## The mean nearest-neighbour distance and density of crystals that contain germanium

The table covers 8 crystals that contain germanium. Its columns give the mean nearest-neighbour distance and density, as calculated with vdW-DF-C09 in SIESTA. The mean atomic mass comes from the formula alone, not from the calculations.

| crystal | structure | mean nearest-neighbour distance (Å) | mean atomic mass (u) | density (g/cm³) |
|---|---|---|---|---|
| Sc2Ge2S5 | P-3m1 | 2.60 | 43.94 | 3.57 |
| Li2GeTe3 | Imm2 | 2.65 | 78.22 | 4.27 |
| GeSnS2 | P1 | 2.54 | 63.86 | 4.81 |
| Si2GeSn5 | Cm | 2.65 | 90.29 | 5.00 |
| Ge3Sn3N8 | Pm | 1.92 | 49.01 | 5.58 |
| Si4Ge4SnPb3 | P1 | 2.51 | 95.26 | 5.89 |
| Cu2GeSnO4 | P4mm | 2.00 | 47.80 | 5.97 |
| Ni4Si3Ge | R3 | 2.38 | 48.96 | 6.92 |

Si4Ge4SnPb3 and Cu2GeSnO4 have nearly the same density, 5.89 g/cm³ and 5.97 g/cm³. Their mean nearest-neighbour distance differs clearly, at 2.51 Å and 2.00 Å. Most crystals with a higher density show a smaller mean nearest-neighbour distance. Ni4Si3Ge goes against this tendency when set beside Ge3Sn3N8. Its density is higher (6.92 g/cm³ against 5.58 g/cm³). Its mean nearest-neighbour distance is larger (2.38 Å against 1.92 Å).